### Table of ionisation energy and minimum direct gap for films that contain aluminium

This table contains calculated ionisation energy and minimum direct gap for 11 films that contain aluminium. Method: HSE06. Code: the unnamed code. Before the calculations reported here, each structure was relaxed using r2SCAN.

```
crystal,crystal structure,film,ionisation energy (eV),minimum direct gap (eV)
BaAlGeF(101),P4/nmm,11.6 Å,2.250,0.211
AlGa2InSb4(11-20),R3m,11.0 Å,4.962,1.172
AlGaIn3Sb5(11-20),R3m,9.0 Å,4.981,1.485
AlGa2In2Sb5(11-20),R3m,4.5 Å,5.270,1.901
AlGa4As5(11-20),R3m,8.0 Å,5.467,2.123
Al3InBAs5(11-20),R3m,7.9 Å,5.536,1.763
AlP(10-10),wurtzite,10.0 Å,6.183,2.723
AlN(110),zinc blende,9.3 Å,6.381,4.166
GaAlN2(11-20),R3m,6.3 Å,6.387,3.360
Al3GaP2N2(11-20),P3m1,3.5 Å,6.405,3.625
LaAlO3(11-20),R-3c,10.7 Å,7.160,5.199
```

LaAlO3(11-20) has the largest minimum direct gap in the table, 5.199 eV. The smallest is that of BaAlGeF(101), 0.211 eV. Crystals with a larger minimum direct gap tend to have a higher ionisation energy. Counter to this, AlGa2In2Sb5(11-20) combines a larger minimum direct gap than Al3InBAs5(11-20) (1.901 eV against 1.763 eV) with a lower ionisation energy (5.270 eV against 5.536 eV). Within the table, the 3 crystals that contain nitrogen show a mean minimum direct gap of 3.717 eV, compared with 2.072 eV for those that do not.